# Calculated band gap, layer spacing and ionisation energy of sheets that contain selenium

Calculations with rev-vdW-DF2 in VASP 6.6.1 were carried out for 7 sheets that contain selenium, and the resulting band gap, layer spacing and ionisation energy are tabulated below.

```
crystal                      form  band gap (eV)  layer spacing (Å)  ionisation energy (eV)
GaSe         parallel, Se over Se          1.504              8.655                     5.8
ZrSe2                    4 layers          0.259              6.152                     5.7
Pt3Se4S2                 2 layers          0.467              5.212                     5.4
WSe2      turned 180°, Se over Se          1.473              7.141                     5.3
Pt2Se3S                  2 layers          0.341              5.140                     5.3
MoSe2                    5 layers          0.885              6.518                     5.2
W2SeS3                   4 layers          1.006              6.263                     5.0
```

A tendency can be seen in the table: where the band gap is larger, the layer spacing is usually larger too. An exception to this is found in Pt3Se4S2 and ZrSe2. The band gap of Pt3Se4S2 is larger (0.467 eV against 0.259 eV), yet its layer spacing is smaller, at 5.212 Å compared with 6.152 Å. At one end of the range lies GaSe, whose band gap of 1.504 eV is the largest in the table. At the other end lies ZrSe2, with 0.259 eV.